For this sheet I ran LDA calculations in GPAW on 8 crystals that contain fluorine. The table gives the resulting band gaps. The geometries come from a prior relaxation with PBEsol. Unlike the other columns, the mean atomic mass comes from the formula and not from any calculation. The band gaps here come from LDA, which usually gives smaller values than measurement.

| crystal | structure | mean atomic mass (u) | band gap (eV) |
|---|---|---|---|
| InBTeF4 | F-43m | 47.0 | 0.00 |
| RbMgCuF4 | P4/mmm | 35.6 | 0.00 |
| Ti2BrNF2 | Pmmm | 37.9 | 0.00 |
| Ba2YTaF12 | C222 | 48.3 | 4.45 |
| RbNaMg2F6 | P4/mmm | 27.1 | 6.36 |
| RbNaMgF4 | P4/mmm | 29.8 | 4.79 |
| K2GeF6 | P-3m1 | 29.4 | 5.86 |
| K3NaF4 | Pm-3m | 27.0 | 5.51 |

The mean atomic mass and the band gap tend to move in opposite directions: where the mean atomic mass is higher, the band gap is mostly smaller. One counterexample is Ba2YTaF12 compared with RbMgCuF4. Its mean atomic mass is higher (48.3 u versus 35.6 u), while its band gap is larger (4.45 eV versus 0.00 eV). The 3 crystals that contain sodium have a mean band gap of 5.55 eV. For the others the mean is 2.06 eV.